### Table of band gaps for crystals of space group Cmmm that contain germanium

What follows is a table of band gaps for 14 crystals of space group Cmmm that contain germanium, computed with VASP at the LAK level. The geometries come from an earlier relaxation with PBEsol and were kept as they were for the present calculations. The mean atomic mass listed here follows from the formula and is therefore independent of the calculations.

| crystal | mean atomic mass (u) | band gap (eV) |
|---|---|---|
| HfTiGe2 | 92.90 | 0.0 |
| Ni3PtGe4 | 82.71 | 0.0 |
| ZrHfCo4Ge4 | 79.60 | 0.0 |
| TiNbGe2 | 71.51 | 0.0 |
| ZrGe2O | 63.12 | 0.0 |
| Hf3GeO8 | 61.34 | 3.3 |
| HfGeO4 | 52.52 | 2.5 |
| GeSn3O8 | 46.40 | 1.9 |
| Zr3GeO8 | 39.52 | 3.1 |
| ZrGeO4 | 37.98 | 2.2 |
| TiGeO4 | 30.75 | 1.9 |
| Ti3GeO8 | 28.69 | 2.1 |
| SiGeO4 | 27.45 | 4.1 |
| Si3GeO8 | 23.74 | 5.1 |

A higher mean atomic mass mostly goes together with a smaller band gap in this set, with some exceptions. An example that runs the other way is Hf3GeO8, whose mean atomic mass of 61.34 u is higher than the 30.75 u of TiGeO4, while its band gap, 3.3 eV, is larger than the 1.9 eV found for TiGeO4. The 10 crystals that contain oxygen have a mean band gap of 2.6 eV, compared with 0.0 eV for the rest.